This table gives computed density and mean nearest-neighbour distance for 9 crystals of space group I4/mmm. The calculations used PET-MAD-S 1.6 as implemented in UPET 0.3.1. The calculations do not produce the mean atomic mass. We obtain it from the formula of each crystal.

```
crystal   density (g/cm³)  mean atomic mass (u)  mean nearest-neighbour distance (Å)
In2Hg                 9.3                 143.4                                3.231
Nb2Ru                 9.5                  95.6                                2.777
Nb2Mo3                9.5                  94.7                                2.758
LaRu2P2               7.4                  80.6                                2.503
TiTa2C3              11.4                  74.3                                2.180
Cr2In                 8.3                  72.9                                2.548
CaNi2As2              6.2                  61.5                                2.503
TiSi2                 4.1                  34.7                                2.621
NaLi2F3               2.7                  15.6                                1.987
```

Among these crystals, the mean nearest-neighbour distance is largest for In2Hg (3.231 Å). It is smallest for NaLi2F3 (1.987 Å). We observe a positive trend between the mean atomic mass and the mean nearest-neighbour distance. Exceptions may occur. An exception appears for TiTa2C3 and TiSi2. Their mean atomic masses are 74.3 u and 34.7 u, so the mean atomic mass of TiTa2C3 is higher. Their mean nearest-neighbour distances are 2.180 Å and 2.621 Å, so the mean nearest-neighbour distance of TiTa2C3 is smaller.